Runs in the unnamed code with r2SCAN gave the defect formation energy, outward shift of the neighbours and maximum shift of a host atom of the 8 point defects in crystals that contain sulfur listed in the table.

```
crystal	crystal structure	defect	defect formation energy (eV)	mean outward shift of neighbours (Å)	max. shift of a host atom (Å)
ZnCd3S4	P-43m	S vacancy, cell of 31 atoms	2.852	-0.3	0.573
CuPtAsS2	Cmc2_1	S vacancy (next to 2 Cu and 2 Pt), cell of 29 atoms	2.167	0.2	0.562
ZnS	wurtzite	S vacancy, cell of 35 atoms	4.155	-0.3	0.547
Zr2HfTaS8	–	S vacancy (site 2 of 4), sheet, cell of 23 atoms	3.333	0.4	0.478
BaZrS3	Pnma	S vacancy (next to 1 Zr), cell of 39 atoms	3.830	0.3	0.273
TaCr3Ag2S8	R-3m	Cr vacancy, cell of 27 atoms	4.582	0.1	0.254
Cd6Se5S	R3	S-on-Se antisite (site 2 of 3), cell of 24 atoms	-0.084	-0.1	0.087
LuHS	P4/nmm	H vacancy, cell of 23 atoms	1.266	0.0	0.067
```

Across these crystals, the maximum shift of a host atom showed no clear dependence on the defect formation energy. Of the crystals in the table, the S vacancy in ZnCd3S4 had the largest maximum shift of a host atom (0.573 Å) and the H vacancy in LuHS the smallest maximum shift of a host atom (0.067 Å).

Neutral defects only. Energies are for atoms exchanged with the pure elements.